**Maximum atomic spin moment and gap between filled and empty levels of germanium-doped crystals**

We report the maximum atomic spin moment and gap between filled and empty levels of 14 germanium-doped crystals. The values were obtained from LDA calculations in CP2K. The calculations used structures that had previously been relaxed with r2SCAN.

```json
[
  {"crystal": "BN", "crystal structure": "–", "defect": "Ge-doped, sheet, cell of 32 atoms", "max. spin moment of an atom (μB)": 0.649, "gap between filled and empty levels (eV)": 0.916},
  {"crystal": "P", "crystal structure": "–", "defect": "Ge-doped, sheet, cell of 32 atoms", "max. spin moment of an atom (μB)": 0.443, "gap between filled and empty levels (eV)": 0.373},
  {"crystal": "Na3BiO4", "crystal structure": "P2/c", "defect": "Ge-doped, cell of 32 atoms", "max. spin moment of an atom (μB)": 0.494, "gap between filled and empty levels (eV)": 0.340},
  {"crystal": "Al5BN6", "crystal structure": "R3", "defect": "Ge-doped, cell of 48 atoms", "max. spin moment of an atom (μB)": 0.452, "gap between filled and empty levels (eV)": 0.308},
  {"crystal": "ScAlO3", "crystal structure": "R3c", "defect": "Ge-doped, cell of 40 atoms", "max. spin moment of an atom (μB)": 0.538, "gap between filled and empty levels (eV)": 0.225},
  {"crystal": "CdS", "crystal structure": "wurtzite", "defect": "Ge-doped, cell of 48 atoms", "max. spin moment of an atom (μB)": 1.040, "gap between filled and empty levels (eV)": 0.188},
  {"crystal": "Al2O3", "crystal structure": "C2/m", "defect": "Ge-doped, cell of 30 atoms", "max. spin moment of an atom (μB)": 0.586, "gap between filled and empty levels (eV)": 0.076},
  {"crystal": "ZnAlGaSe4", "crystal structure": "I-4", "defect": "Ge-doped, cell of 35 atoms", "max. spin moment of an atom (μB)": 0.167, "gap between filled and empty levels (eV)": 0.045},
  {"crystal": "AlBN2", "crystal structure": "P3m1", "defect": "Ge-doped, cell of 36 atoms", "max. spin moment of an atom (μB)": 0.404, "gap between filled and empty levels (eV)": 0.025},
  {"crystal": "AlN", "crystal structure": "wurtzite", "defect": "Ge-doped, cell of 48 atoms", "max. spin moment of an atom (μB)": 0.501, "gap between filled and empty levels (eV)": 0.000},
  {"crystal": "MgCN2", "crystal structure": "R-3m", "defect": "Ge-doped, cell of 64 atoms", "max. spin moment of an atom (μB)": 0.583, "gap between filled and empty levels (eV)": 0.000},
  {"crystal": "CaO", "crystal structure": "rock salt", "defect": "Ge-doped, cell of 54 atoms", "max. spin moment of an atom (μB)": 1.329, "gap between filled and empty levels (eV)": 0.000},
  {"crystal": "Ag3SeNO3", "crystal structure": "R3c", "defect": "Ge-doped, cell of 32 atoms", "max. spin moment of an atom (μB)": 0.000, "gap between filled and empty levels (eV)": 0.000},
  {"crystal": "Ga2CdSe4", "crystal structure": "I-4", "defect": "Ge-doped, cell of 35 atoms", "max. spin moment of an atom (μB)": 0.166, "gap between filled and empty levels (eV)": 0.000}
]
```

Ge-doped CaO shows the largest maximum atomic spin moment, 1.329 μB. At the other end, Ge-doped Ag3SeNO3 has the smallest maximum atomic spin moment, 0.000 μB. For these crystals, knowing the maximum atomic spin moment says little about the gap between filled and empty levels. For the 3 crystals that contain selenium, the mean maximum atomic spin moment is 0.111 μB. The remaining crystals average 0.638 μB.